# Mean nearest-neighbour distance, lattice parameter b and density of states near the Fermi level in crystals of space group Cm that contain nitrogen, computed values

Below are 15 crystals of space group Cm that contain nitrogen. We calculated their mean nearest-neighbour distance, lattice parameter b and density of states near the Fermi level with PBEsol, using the unnamed code.

| crystal | mean nearest-neighbour distance (Å) | b (Å) | DOS within 0.2 eV of the Fermi level (states/eV per atom) |
|---|---|---|---|
| W3Mo2N5 | 2.141 | 2.85 | 0.504 |
| NbW2CN2 | 2.167 | 2.90 | 0.303 |
| WN | 2.079 | 2.90 | 0.131 |
| Ta3CN2 | 2.218 | 2.96 | 0.446 |
| Ti3CrCN3 | 2.052 | 2.98 | 0.272 |
| NbN | 2.086 | 3.01 | 0.393 |
| Ta2WMoN4 | 1.959 | 3.05 | 0.685 |
| TiTaN2 | 1.978 | 3.14 | 0.611 |
| AlGa3AsN3 | 2.007 | 3.34 | 0.065 |
| AlGaIn2AsN3 | 2.062 | 3.40 | 0.115 |
| AlGa3As2N2 | 2.066 | 3.57 | 0.056 |
| Ga3BAs3N | 2.031 | 3.66 | 0.108 |
| In4SbPN2 | 2.293 | 3.77 | 0.208 |
| CrWN2 | 2.007 | 3.89 | 0.555 |
| TaCrN2 | 2.058 | 4.14 | 0.603 |

In this table, mean nearest-neighbour distance and density of states near the Fermi level show no clear relation. Ta2WMoN4 has the highest density of states near the Fermi level in the table, with 0.685 states/eV per atom. AlGa3As2N2 has the lowest density of states near the Fermi level, with 0.056 states/eV per atom. 4 crystals in the table contain gallium. Their mean density of states near the Fermi level is 0.086 states/eV per atom. For the others, the mean is 0.428 states/eV per atom. WN and NbN have almost the same mean nearest-neighbour distance, 2.079 Å and 2.086 Å. Their density of states near the Fermi level differs clearly: 0.131 states/eV per atom for WN, 0.393 states/eV per atom for NbN.